### Films with (100) faces that contain molybdenum compared by density of states near the Fermi level and work function

Below are 11 films with (100) faces that contain molybdenum. For each, the table gives density of states near the Fermi level and work function, calculated with PBEsol in SIESTA.

```
crystal          crystal structure                     film  DOS within 0.2 eV of the Fermi level (states/eV per atom)  work function (eV)
TiMoSi2Ge2(100)                 C2                    6.3 Å                                                      0.655                 4.3
W4Mo(100)                     C2/m                    6.4 Å                                                      0.988                 4.0
Ta3WMo(100)                      –   7 Å, Mo at the surface                                                      0.957                 3.8
RuW3Mo(100)                      –  13 Å, Ru at the surface                                                      0.909                 4.4
NbW2Mo2(100)                     –  13 Å, Nb at the surface                                                      0.716                 3.3
Ni3Mo(100)                    Pmmn                    8.4 Å                                                      0.905                 4.8
MoSiO4(100)                      –   10 Å, O at the surface                                                      0.208                 6.0
WMoSi2Ge2(100)                   –   8 Å, Ge at the surface                                                      0.520                 4.4
NbMo(100)                     P2/m                    6.5 Å                                                      1.171                 3.4
NbMo2(100)                    Fmmm                    6.3 Å                                                      1.339                 3.3
WMoSi4(100)                   C2/m                   15.7 Å                                                      0.298                 4.4
```

Group the crystals by whether they contain niobium. There are 3 that do, with a mean work function of 3.3 eV. The others have a mean of 4.5 eV. There is a tendency here. Crystals with a higher density of states near the Fermi level mostly show a smaller work function. Take W4Mo(100) and NbW2Mo2(100). W4Mo(100) has the higher density of states near the Fermi level, 0.988 states/eV per atom against 0.716 states/eV per atom. But its work function is larger, 4.0 eV against 3.3 eV. Look also at RuW3Mo(100) and TiMoSi2Ge2(100). With 0.909 states/eV per atom, RuW3Mo(100) has the higher density of states near the Fermi level of the two, while TiMoSi2Ge2(100) has 0.655 states/eV per atom. In work function, though, RuW3Mo(100) comes out larger, with 4.4 eV against 4.3 eV for TiMoSi2Ge2(100).